# Crystals that contain carbon: density and mean nearest-neighbour distance

The table below lists the density and mean nearest-neighbour distance of 7 crystals that contain carbon, as calculated with optB88-vdW in CP2K 2026.2.

| crystal | structure | density (g/cm³) | mean nearest-neighbour distance (Å) |
|---|---|---|---|
| VMoC2 | R-3m | 7.3 | 2.1181 |
| NbC | rock salt | 7.6 | 2.2539 |
| WMoC2 | R-3m | 12.0 | 2.1805 |
| TaC | zinc blende | 11.4 | 2.0879 |
| VC | rock salt | 5.8 | 2.0840 |
| TaC | rock salt | 14.4 | 2.2340 |
| ScC | rock salt | 3.7 | 2.3370 |

Comparing the density with the mean nearest-neighbour distance across the table reveals no consistent pattern. Within this set, the largest mean nearest-neighbour distance belongs to ScC (2.3370 Å), while the smallest mean nearest-neighbour distance is found for VC (2.0840 Å).